## Table of mean nearest-neighbour distance and maximum zone-centre phonon frequency without LO shift for crystals that contain silver

Recorded below are the mean nearest-neighbour distance and maximum zone-centre phonon frequency without LO shift of 12 crystals that contain silver. Every value was calculated with LDA using VASP 6.6.1.

| crystal | structure | mean nearest-neighbour distance (Å) | max. phonon at Γ, no LO shift (cm⁻¹) |
|---|---|---|---|
| LiAgS | Cmcm | 2.3728 | 419.50 |
| MgAg2 | Immm | 2.8167 | 237.67 |
| YAg2 | cubic Laves | 2.9196 | 231.31 |
| LaAg | CsCl type | 3.2104 | 108.05 |
| InAg | P4/mmm | 2.9790 | 133.12 |
| SrAl2Ag2 | I4/mmm | 2.7502 | 313.81 |
| NaAg3S2 | Fd-3m | 2.4926 | 310.02 |
| GaInAg2Te4 | Fmm2 | 2.6686 | 210.61 |
| Ag3Hg | Cu3Au type | 2.8875 | 161.93 |
| InAg3 | Cu3Au type | 2.8923 | 166.27 |
| InAgAuPd | F-43m | 2.7802 | 162.97 |
| AgAuPd2 | Cmmm | 2.7117 | 210.62 |

LaAg shows the largest mean nearest-neighbour distance in the table (3.2104 Å), LiAgS the smallest (2.3728 Å). On the whole, the maximum zone-centre phonon frequency without LO shift is lower where the mean nearest-neighbour distance is larger. The tendency fails for YAg2 relative to InAgAuPd: the mean nearest-neighbour distance is larger for YAg2 (2.9196 Å, as against 2.7802 Å), whereas the maximum zone-centre phonon frequency without LO shift is higher (231.31 cm⁻¹, as against 162.97 cm⁻¹). A further exception is MgAg2: its mean nearest-neighbour distance of 2.8167 Å is larger than the 2.6686 Å of GaInAg2Te4, yet its maximum zone-centre phonon frequency without LO shift of 237.67 cm⁻¹ is higher than the 210.61 cm⁻¹ of GaInAg2Te4. Similar values of mean nearest-neighbour distance need not imply similar values of maximum zone-centre phonon frequency without LO shift: SrAl2Ag2 and InAgAuPd have 2.7502 Å and 2.7802 Å, but 313.81 cm⁻¹ and 162.97 cm⁻¹.